## Calculated band gaps of crystals of space group P-3m1

PBE calculations in CP2K 2026.2 gave the band gaps listed here for 10 crystals of space group P-3m1. Structures: relaxed with r2SCAN before these calculations. Mean atomic mass comes from the formula, not from the calculations.

```
crystal     mean atomic mass (u)  band gap (eV)
IrRu6                      114.1          0.000
InCu                        89.2          0.000
HfRuN2                      76.9          0.000
TiTl2F6                     63.4          3.847
Ba4Nb2O9                    58.6          2.991
Sr3Ta2NbO9                  57.4          0.000
BaNa2S2                     49.5          2.909
Sr4Nb2O9                    45.4          3.078
Y2O3                        45.2          4.199
Ca4Nb2O9                    32.7          3.037
```

In most pairs of crystals, the one with the larger band gap has the lower mean atomic mass. The trend fails for TiTl2F6 against BaNa2S2. With the larger band gap (3.847 eV against 2.909 eV), TiTl2F6 has the higher mean atomic mass (63.4 u against 49.5 u). For Ca4Nb2O9 3.037 eV, Sr4Nb2O9 3.078 eV, Ba4Nb2O9 2.991 eV, where only one element changes down its group, the band gap follows no single direction.